Films that contain nickel: density of states near the Fermi level and work function

For this comparison I took 7 films that contain nickel and calculated their density of states near the Fermi level and work function with WC, using SIESTA. Before these calculations, I had relaxed the crystal structures with r2SCAN.

```
crystal         crystal structure    film  DOS within 0.2 eV of the Fermi level (states/eV per atom)  work function (eV)
AlGaNi2(110)              Heusler   6.1 Å                                                      0.527                 4.7
Ni3Ge(311)             Cu3Au type   4.3 Å                                                      1.098                 4.6
Al3NiPt(11-20)               P3m1   6.2 Å                                                      0.379                 4.5
HfCoNiSi2(010)               C2/m   5.5 Å                                                      0.914                 4.5
GaNi7P2(100)               I4/mmm   7.2 Å                                                      0.633                 4.4
Ni3Sn(10-10)             P6_3/mmc   9.1 Å                                                      1.066                 4.4
La2InNi2(100)              P4/mbm  11.3 Å                                                      0.795                 2.1
```

I looked for a link between the density of states near the Fermi level and the work function in these crystals and did not find a clear one.